Here we compare density and volume per atom for 13 crystals of space group C2/m. The values come from calculations with PBE, run in VASP 6.6.1. Mean atomic mass needs no calculation. The formula alone gives it.

```
crystal     mean atomic mass (u)  density (g/cm³)  volume per atom (Å³)
In2Au3Bi                  171.59            12.06                 23.63
MnPbTe2                   129.33             7.29                 29.48
Hf3NbN4                    85.55            12.38                 11.47
Cd2SeS                     83.96             6.22                 22.43
Ta3VC4                     80.23            12.38                 10.76
TaNb2N3                    68.13            10.45                 10.82
Hf3Ti2NbC6                 66.35             9.54                 11.55
LuGaAg2O4                  65.55             7.69                 14.16
ZrNb5C6                    52.32             7.54                 11.52
Mg2Zn3O5                   32.47             5.41                  9.96
Sr2MgB2O6                  28.83             4.09                 11.69
Ti3GeO8                    28.69             4.55                 10.46
ZnSiO3                     28.29             4.78                  9.84
```

Volume per atom spans from 9.84 Å³ for ZnSiO3 to 29.48 Å³ for MnPbTe2. So MnPbTe2 has the largest volume per atom and ZnSiO3 the smallest volume per atom. As a rule, a higher mean atomic mass goes with a larger volume per atom. Some crystals may not follow it.

Take Ta3VC4 and Sr2MgB2O6. Ta3VC4 has the higher mean atomic mass, 80.23 u against 28.83 u. But its volume per atom is smaller, 10.76 Å³ against 11.69 Å³. The same happens with Hf3NbN4 and LuGaAg2O4. Here Hf3NbN4 has a higher mean atomic mass (85.55 u, compared with 65.55 u for LuGaAg2O4). Its volume per atom, however, is smaller. The values are 11.47 Å³ for Hf3NbN4 and 14.16 Å³ for LuGaAg2O4. By mean atomic mass, Hf3NbN4 and Cd2SeS are almost equal (85.55 u and 83.96 u). By volume per atom, they are not: 11.47 Å³ against 22.43 Å³.